## A look at elastic constant C12, elastic constant C44 and elastic constant C11 in crystals that contain sulfur

Calculations with WC, run in GPAW 26.7.0, supplied the elastic constant C12, elastic constant C44 and elastic constant C11 of the 6 crystals that contain sulfur collected in the table below. The mean atomic mass listed in the table is not a result of the calculations. It follows directly from the chemical formula.

```
crystal	structure	mean atomic mass (u)	C12 (GPa)	C44 (GPa)	C11 (GPa)
CeS	rock salt	86	15	25.4	262
PbS	rock salt	120	16	19.3	152
BaS	rock salt	85	17	18.4	106
LaS	rock salt	85	25	22.7	221
WS3	ReO3 type	70	36	22.2	236
MgS	zinc blende	28	52	27.6	70
```

In most cases, the crystals with the higher mean atomic mass turn out to be the ones with the lower elastic constant C12. The trend does not always hold. PbS has a higher mean atomic mass than CeS (120 u against 86 u), yet its elastic constant C12 is higher: 16 GPa compared with 15 GPa.